# Phosphorus vacancies compared by maximum shift of a host atom, defect formation energy and outward shift of the neighbours

For 8 phosphorus vacancies, the maximum shift of a host atom, defect formation energy and outward shift of the neighbours were calculated with PET-OMat-S+D3(BJ) in UPET. The results are listed in the table below.

```
crystal     crystal structure                                                                defect  max. shift of a host atom (Å)  defect formation energy (eV)  mean outward shift of neighbours (Å)
BP                      I-4m2  P vacancy, +1.6% biaxial strain in the (001) plane, cell of 31 atoms                            0.1                         6.064                                 0.095
TaNbP2                   Imm2                   P vacancy (next to 4 Nb and 2 Ta), cell of 35 atoms                            0.0                         4.604                                -0.007
Al2GaIn2P5              I-4m2                            P vacancy (next to 4 Al), cell of 29 atoms                            0.2                         3.975                                -0.166
PtP2                     Pa-3                                           P vacancy, cell of 23 atoms                            0.2                         3.685                                -0.047
Ga5InP6                  P3m1                             P vacancy (site 1 of 6), cell of 35 atoms                            0.2                         3.243                                -0.194
Ga2AsP                  P-4m2                                           P vacancy, cell of 31 atoms                            0.7                         3.130                                -0.160
AlP                      Pa-3                                           P vacancy, cell of 31 atoms                            0.5                         2.272                                -0.154
AlGa2In2P5                R3m                   P vacancy (next to 1 Al and 3 In), cell of 29 atoms                            0.4                         1.923                                -0.261
```

With some exceptions, the crystals with higher defect formation energies are those with smaller maximum shifts of a host atom. The tendency does not hold for the P vacancy in Ga2AsP and the P vacancy in AlGa2In2P5. The defect formation energy of the P vacancy in Ga2AsP, 3.130 eV, is higher than that of the P vacancy in AlGa2In2P5, 1.923 eV, but its maximum shift of a host atom, 0.7 Å, is larger than the 0.4 Å of the P vacancy in AlGa2In2P5. The 3 crystals that contain aluminium have a mean defect formation energy of 2.723 eV. For the others the mean is 4.145 eV. No crystal in the table exceeds the defect formation energy of the P vacancy in BP, which is 6.064 eV, and none falls below that of the P vacancy in AlGa2In2P5, which is 1.923 eV.